**Calculated minimum direct gap and volume per atom of crystals that contain sulfur**

Here are the minimum direct gap and volume per atom I calculated for 14 crystals that contain sulfur, using WC as implemented in GPAW.

```
crystal      structure  minimum direct gap (eV)  volume per atom (Å³)
ZnS           wurtzite                     2.13                19.216
Cd3HgSe2S2        P3m1                     0.17                26.591
CaAlInTe2S2         C2                     2.25                29.881
AgGaS2             R3m                     0.74                18.738
ZnCd2SeS2        I-4m2                     0.91                23.743
Cu2SiS3         Cmc2_1                     1.44                17.233
CdZnS2            P3m1                     1.29                21.821
Zn3CdSe3S          R3m                     1.07                22.842
AgGaS2           I-42d                     0.81                21.241
SrAg2S2          P-3m1                     0.70                21.376
CdZnS2          P6_3mc                     1.25                21.823
Ga2HgS4            I-4                     1.58                22.481
AgGaS2            P3m1                     1.06                18.520
ScPSe2S2            C2                     0.82                23.847
```

As far as this table goes, the minimum direct gap shows no clear dependence on the volume per atom.